## Table of minimum direct gaps for crystals that contain yttrium

Calculations with HSE06@PBE, performed in GPAW, provide the minimum direct gaps of 9 crystals that contain yttrium, which are shown in the table. The crystal structures were relaxed beforehand with a different method, PBE+D3(BJ). The mean atomic mass is not a result of the calculations. It follows directly from the chemical formula.

| crystal | structure | minimum direct gap (eV) | mean atomic mass (u) |
|---|---|---|---|
| YBiTe3 | R3m | 1.23 | 136.14 |
| YBi2SbS6 | Cm | 1.67 | 82.10 |
| YBiTeO2 | I4mm | 2.26 | 91.50 |
| Y2Se3 | R-3m | 3.04 | 82.95 |
| KYTaBiO6 | P4mm | 3.33 | 61.39 |
| YBiI6 | R3 | 3.71 | 132.41 |
| YIO | P4/nmm | 4.71 | 77.27 |
| LiYNCl | R3m | 4.78 | 36.33 |
| YCl3 | C2/m | 6.20 | 48.81 |

In this set, YCl3 stands at the top in minimum direct gap, with 6.20 eV, and YBiTe3 at the bottom, with 1.23 eV. The minimum direct gap and the mean atomic mass tend to move in opposite directions: most crystals with a larger minimum direct gap have a lower mean atomic mass. Not every pair follows this rule. With 3.71 eV against 1.67 eV, YBiI6 has a larger minimum direct gap than YBi2SbS6, but its mean atomic mass is higher: 132.41 u compared with 82.10 u. If the table is divided into the 5 crystals that contain bismuth and the others, the mean minimum direct gap of the two groups is 2.44 eV and 4.68 eV respectively. The crystals YIO and LiYNCl have nearly the same minimum direct gap (4.71 eV and 4.78 eV), but clearly different values of mean atomic mass (77.27 u and 36.33 u).